The following table covers 15 crystals that contain arsenic. It shows their calculated minimum direct gaps, obtained with HSE06@PBE in GPAW. The crystal structures were relaxed beforehand with PBE, a different method from the one used for these values. Unlike the other columns, the mean atomic mass was not computed. It is simply read off from the formula.

| crystal | mean atomic mass (u) | minimum direct gap (eV) |
|---|---|---|
| Al3In3AsP5 (Pmm2) | 54.60 | 1.92 |
| NaAlAsI (Fmmm) | 62.95 | 2.09 |
| Li3As (P6_3/mmc) | 23.94 | 2.50 |
| Al7As6P (Imm2) | 47.81 | 2.14 |
| As2O3 (P-3m1) | 39.57 | 2.61 |
| NaBeAs (half-Heusler) | 35.64 | 2.48 |
| Al3SbAsP (P3m1) | 51.43 | 1.23 |
| Al2Ga2AsP3 (Amm2) | 45.16 | 2.17 |
| Ga3SbAsP (Imm2) | 72.80 | 0.77 |
| Al7As4P3 (C2) | 41.53 | 2.38 |
| AlGa7As8 (Cm) | 69.65 | 0.97 |
| Al2Ga2As3P (Cm) | 56.14 | 1.61 |
| AlAs (wurtzite) | 50.95 | 2.39 |
| CdSiAs2 (I-42d) | 72.58 | 1.03 |
| CsNaGeAs2 (Ima2) | 75.67 | 1.45 |

For most crystals here, the minimum direct gap and the mean atomic mass change in opposite directions. A larger minimum direct gap usually comes with a lower mean atomic mass. NaAlAsI and Al3SbAsP go against this tendency. NaAlAsI has the larger minimum direct gap of the two (2.09 eV and 1.23 eV), but its mean atomic mass of 62.95 u is higher than that of Al3SbAsP, which is 51.43 u. Of all the crystals here, As2O3 has the largest minimum direct gap, with 2.61 eV. The smallest minimum direct gap is found for Ga3SbAsP, with 0.77 eV.